**Calculated minimum direct gaps of crystals of three elements**

For 12 crystals of three elements, the minimum direct gaps come from calculations with B3PW91 in PySCF. The table collects them. All structures come from an earlier relaxation with PBE. Unlike the other columns, the mean atomic mass was not calculated. It is taken from the formula.

```
crystal                    mean atomic mass (u)  minimum direct gap (eV)
Pb2SeS (Pmmn)                             131.4                      1.4
InCuTe2 (P-4m2)                           108.4                      0.7
Cd2TeSe (R3m)                             107.8                      1.1
PbSnS2 (R-3m)                              97.5                      0.7
Cd2HgS3 (Imm2)                             86.9                      1.6
In2AsP (P-4m2)                             83.9                      0.8
BaSnO3 (cubic perovskite)                  60.8                      2.3
LiZnAs (half-Heusler)                      49.1                      1.6
BaTiO3 (cubic perovskite)                  46.6                      3.5
Sc2GeS4 (I-4m2)                            41.5                      2.3
LiZnP (half-Heusler)                       34.4                      2.6
LiZnN (half-Heusler)                       28.8                      1.8
```

The mean atomic mass and the minimum direct gap tend to move in opposite directions. A higher mean atomic mass usually comes with a smaller minimum direct gap. An exception to the trend: Pb2SeS has a higher mean atomic mass than PbSnS2 (131.4 u against 97.5 u), but a larger minimum direct gap (1.4 eV against 0.7 eV). BaTiO3 and LiZnN form one more exception. The mean atomic mass is higher for BaTiO3 (46.6 u) than for LiZnN (28.8 u). The minimum direct gap, however, is larger for BaTiO3. It is 3.5 eV, compared with 1.8 eV for LiZnN.